Below are the volume per atom, bulk modulus and formation energy of 8 crystals that contain tellurium. These were computed, not measured. We used PBE as run in Quantum ESPRESSO. PBE usually gives volumes slightly larger than measured. Densities therefore come out slightly too low. The results did not tell us which crystals can be made. Some of them exist only on paper.

| crystal | volume per atom (Å³) | bulk modulus (GPa) | formation energy (eV/atom) |
|---|---|---|---|
| CdTe (rock salt) | 28.7 | 47 | -0.29 |
| InTe (rock salt) | 30.9 | 41 | -0.30 |
| SnPbTe2 (P4/mmm) | 34.1 | 40 | -0.35 |
| ZnGaInTe4 (I-4) | 33.1 | 26 | -0.38 |
| Cd2TeSe (P-4m2) | 33.0 | 40 | -0.52 |
| ZnCd2TeSe2 (P3m1) | 29.7 | 45 | -0.57 |
| ZnBe2CdTeSe3 (Pmm2) | 23.0 | 57 | -0.57 |
| Y4PTe3 (Pm-3m) | 27.7 | 69 | -1.36 |

The volume per atom was largest for SnPbTe2 (34.1 Å³) and smallest for ZnBe2CdTeSe3 (23.0 Å³). We saw a tendency in the table. Where the bulk modulus was higher, the volume per atom was mostly smaller. An exception appeared with SnPbTe2. Its bulk modulus of 40 GPa exceeded the 26 GPa of ZnGaInTe4. Its volume per atom of 34.1 Å³ was nonetheless larger than that of ZnGaInTe4, which was 33.1 Å³.